The table holds calculated elastic constant C11, bulk modulus and maximum zone-centre phonon frequency without LO shift for 7 crystals of space group P-3m1. The method was PBEsol, and the program was the unnamed code.

```
crystal,C11 (GPa),bulk modulus (GPa),"max. phonon at Γ, no LO shift (cm⁻¹)"
Ge3C,127,80,897
Zn2SnS3,122,82,275
Mg2GeO4,170,113,776
LaCe2O3,259,155,386
Ba2Ti3PbO9,335,184,749
Nb3SnPb2O9,246,195,670
TaVC2,512,302,658
```

Of all the crystals, TaVC2 has the highest bulk modulus. It is 302 GPa. At the other end stands Ge3C, with 80 GPa. As a rule, the elastic constant C11 is higher in the crystals whose bulk modulus is higher. The rule is not strict. Not every pair follows the trend. Take Zn2SnS3 and Ge3C, with a bulk modulus of 82 GPa and 80 GPa. The elastic constant C11 values are 122 GPa and 127 GPa. So the elastic constant C11 of Zn2SnS3 is lower, against the trend.